## Calculated reflectance at 589 nm and volume per atom of crystals that contain strontium

The following table gives the reflectance at 589 nm and volume per atom for 6 crystals that contain strontium. Every entry is the result of an HSE06 calculation performed with VASP.

```
crystal    structure  reflectance at 589 nm (%)  volume per atom (Å³)
SrSnO3        I4/mcm                        9.5                 13.23
SrSnO3          Imma                        9.5                 13.25
Sr2ZrSnO6     P4/mmm                        9.8                 13.79
Sr2TaAlO6      Fm-3m                       10.6                 11.79
Sr2TaAlO6     P4/mmm                       10.9                 11.92
SrCaTi2O6     P4/mmm                       14.2                 11.61
```

Looking down the table, I see that the crystals with a larger volume per atom mostly show a lower reflectance at 589 nm. I note an exception in Sr2ZrSnO6 and SrSnO3 (I4/mcm). Although Sr2ZrSnO6 has a larger volume per atom (13.79 Å³) than SrSnO3 (I4/mcm) (13.23 Å³), its reflectance at 589 nm of 9.8 % is higher than the 9.5 % found for SrSnO3 (I4/mcm).